The following table contains the minimum direct gap and effective electron mass of 8 crystals that contain zinc. None of the values are measured. They were obtained from calculations with AM05 in Quantum ESPRESSO. Structural relaxation was done separately, with PBEsol, before the properties were calculated. While the other quantities were calculated, the mean atomic mass is obtained simply from the formula.

```
crystal           mean atomic mass (u)  minimum direct gap (eV)  electron mass (mₑ)
ScZnAlO4 (R3m)                   28.76                    3.218                 0.4
MgZnO2 (Pm)                      30.42                    1.627                 0.2
Zn4TeS3 (P3m1)                   60.66                    0.305                 0.1
ZnBeCdSe3 (P3m1)                 70.62                    1.111                 0.1
CaZnCdSe3 (P3m1)                 75.80                    0.985                 0.1
Zn5Te4Se (R3m)                   91.63                    0.732                 0.1
ZnPbSeS (P3m1)                   95.90                    1.233                 0.6
ZnCd4Te5 (R3m)                  115.30                    0.704                 0.1
```

Of all the entries, Zn4TeS3 shows the smallest minimum direct gap and ScZnAlO4 the largest, with values of 0.305 eV and 3.218 eV respectively. The minimum direct gap and the effective electron mass tend to rise together: most crystals with a larger minimum direct gap also have a larger effective electron mass. A case that does not fit is that of ScZnAlO4 and ZnPbSeS. The minimum direct gap is 3.218 eV for ScZnAlO4 and 1.233 eV for ZnPbSeS, and the effective electron mass is 0.4 mₑ and 0.6 mₑ, so the crystal with the larger minimum direct gap here has the smaller effective electron mass. The 3 crystals that contain tellurium have a mean minimum direct gap of 0.580 eV, compared with 1.635 eV for the others.